# Calculated work function, density of states near the Fermi level and surface energy for films with (100) faces

This table lists the work function, density of states near the Fermi level and surface energy of 8 films with (100) faces. The values were calculated with r2SCAN in VASP.

| crystal | crystal structure | film | work function (eV) | DOS within 0.2 eV of the Fermi level (states/eV per atom) | surface energy (J/m²) |
|---|---|---|---|---|---|
| Al3Ru4Mo(100) | I4/mmm | 10.6 Å | 4.9 | 0.607 | 2.639 |
| CrP2(100) | C2/m | 3.5 Å | 4.8 | 0.650 | 1.367 |
| PaSb2(100) | P4/nmm | 10.7 Å | 4.2 | 0.774 | 1.070 |
| Ta8Pt(100) | I4/mmm | 19.2 Å | 4.0 | 0.820 | 3.312 |
| Ta8Pd(100) | I4/mmm | 19.3 Å | 3.9 | 0.875 | 3.294 |
| Nb8Au(100) | I4/mmm | 19.3 Å | 3.8 | 1.014 | 2.898 |
| CaNiGe(100) | P4/nmm | 8.3 Å | 3.3 | 0.671 | 0.956 |
| KHg2(100) | Imma | 7.6 Å | 2.9 | 0.433 | 0.298 |

Crystals with a higher surface energy tend to have a higher density of states near the Fermi level as well. This is a general trend and not a strict rule. One exception can be seen when Al3Ru4Mo(100) is compared with PaSb2(100). Al3Ru4Mo(100) has the higher surface energy, 2.639 J/m² against 1.070 J/m². But its density of states near the Fermi level is lower, 0.607 states/eV per atom against 0.774 states/eV per atom. Another case is Ta8Pt(100) compared with Nb8Au(100). Here Ta8Pt(100) has 3.312 J/m² for the surface energy and Nb8Au(100) has 2.898 J/m². For the density of states near the Fermi level, the value of Ta8Pt(100) is 0.820 states/eV per atom and that of Nb8Au(100) is 1.014 states/eV per atom. This means that Ta8Pt(100) has the higher surface energy but a lower density of states near the Fermi level. Of all crystals in the table, Nb8Au(100) has the highest density of states near the Fermi level, at 1.014 states/eV per atom. KHg2(100) has the lowest density of states near the Fermi level, at 0.433 states/eV per atom.